### Record of maximum gap near the Fermi level and maximum atomic spin moment for point defects in crystals that contain carbon

Below: maximum gap near the Fermi level and maximum atomic spin moment for 13 point defects in crystals that contain carbon, as calculated with HSE06 in VASP. Geometry: relaxed with r2SCAN prior to the calculations recorded here.

| crystal | crystal structure | defect | max. gap near the Fermi level (eV) | max. spin moment of an atom (μB) |
|---|---|---|---|---|
| ZrSiC2 | P3m1 | V-doped, cell of 32 atoms | 1.447 | 0.11 |
| Na2MgC2O6 | R-3 | Ga-doped, cell of 44 atoms | 5.922 | 0.18 |
| CO2 | P3_121 | Al-doped, cell of 54 atoms | 7.897 | 0.19 |
| GeSiC2 | P-4m2 | B-doped, cell of 32 atoms | 1.444 | 0.22 |
| MgCN2 | P6_3/mmc | 12.5% B | 4.239 | 0.27 |
| CuCSN | R3m | 6.25% Cd | 1.715 | 0.30 |
| C | diamond | Be-doped, cell of 54 atoms | 3.598 | 0.32 |
| CuBC4N4 | P-43m | Se-doped, cell of 40 atoms | 2.024 | 0.39 |
| AgBC4N4 | P-43m | Se-doped, cell of 40 atoms | 2.971 | 0.40 |
| CaCdC2O6 | R-3 | Ag-doped, cell of 40 atoms | 3.854 | 0.54 |
| Hf2Si3C5 | R3m | V-doped, cell of 30 atoms | 0.269 | 0.58 |
| NiCO3 | R-3c | O interstitial, cell of 41 atoms | 4.332 | 1.76 |
| SiC | P6_3mc | Cr-doped, cell of 48 atoms | 2.519 | 2.14 |

No clear relation between the maximum gap near the Fermi level and the maximum atomic spin moment was seen in this table.